For 14 films with (110) faces we computed the work function and density of states near the Fermi level with r2SCAN+rVV10 in VASP, and the results are collected in the table. The crystal structures were relaxed beforehand with r2SCAN, a different method from the one used for these values.

| crystal | crystal structure | film | work function (eV) | DOS within 0.2 eV of the Fermi level (states/eV per atom) |
|---|---|---|---|---|
| HfTiN2(110) | P4/mmm | 8.8 Å | 2.2 | 0.46 |
| NbAlRu2(110) | P4/mmm | 4.4 Å | 4.7 | 0.97 |
| NiSi(110) | P2_13 | 9.5 Å | 4.9 | 0.37 |
| WSi2(110) | I4/mmm | 6.8 Å | 4.4 | 0.69 |
| TiAlNi2(110) | Heusler | 4.1 Å | 4.4 | 1.02 |
| TiFe(110) | CsCl type | 8.2 Å | 4.7 | 0.78 |
| TiTaSi4(110) | F222 | 4.1 Å | 3.9 | 0.47 |
| Ir(110) | fcc | 8.1 Å | 5.0 | 1.15 |
| NiPdSi2(110) | Pmm2 | 6.8 Å | 4.9 | 0.31 |
| FeSi(110) | CsCl type | 13.5 Å | 5.0 | 0.28 |
| ScS(110) | rock salt | 7.3 Å | 3.1 | 0.56 |
| TiRu(110) | CsCl type | 6.5 Å | 4.7 | 0.66 |
| PtRu(110) | P4/mmm | 7.6 Å | 5.5 | 1.48 |
| Ti2VN3(110) | I4/mmm | 8.3 Å | 3.1 | 0.49 |

Among these crystals, FeSi(110) has the lowest density of states near the Fermi level, 0.28 states/eV per atom, while PtRu(110) has the highest density of states near the Fermi level, 1.48 states/eV per atom. Taken side by side, the work function and the density of states near the Fermi level of these crystals scatter without a clear pattern. Averaged over the 3 crystals that contain ruthenium, the density of states near the Fermi level is 1.04 states/eV per atom. For the remaining crystals the average is 0.60 states/eV per atom.